Crystals of space group I-43m that contain oxygen: band gap and formation energy

For 10 crystals of space group I-43m that contain oxygen, the table gives the band gap and formation energy as calculated with PBEsol using VASP. The mean atomic mass is derived from the formula alone.

```
crystal    band gap (eV)  mean atomic mass (u)  formation energy (eV/atom)
Ca4Al6O13           3.95                  23.1                       -3.10
Sr4Al6O13           3.38                  31.3                       -3.08
La3Sb5O12           3.10                  60.9                       -2.29
Eu3Sb5O12           0.00                  62.8                       -2.09
Li3SbO3             2.85                  27.2                       -1.83
Na3SbO3             3.03                  34.1                       -1.60
K3SbO3              3.02                  41.0                       -1.56
K3SbO4              2.68                  37.9                       -1.56
TaTl3O4             2.45                 107.3                       -1.54
Na3SbO4             2.10                  31.8                       -1.52
```

Crystals with a higher formation energy tend to have a smaller band gap, though not in every case. One exception is K3SbO3. It has a higher formation energy than Eu3Sb5O12, -1.56 eV/atom against -2.09 eV/atom, but a larger band gap, 3.02 eV against 0.00 eV. The band gap follows no single direction along Li3SbO3 2.85 eV, Na3SbO3 3.03 eV, K3SbO3 3.02 eV, where only one element changes down its group. Of the crystals listed, Ca4Al6O13 has the largest band gap, at 3.95 eV, and Eu3Sb5O12 the smallest, at 0.00 eV.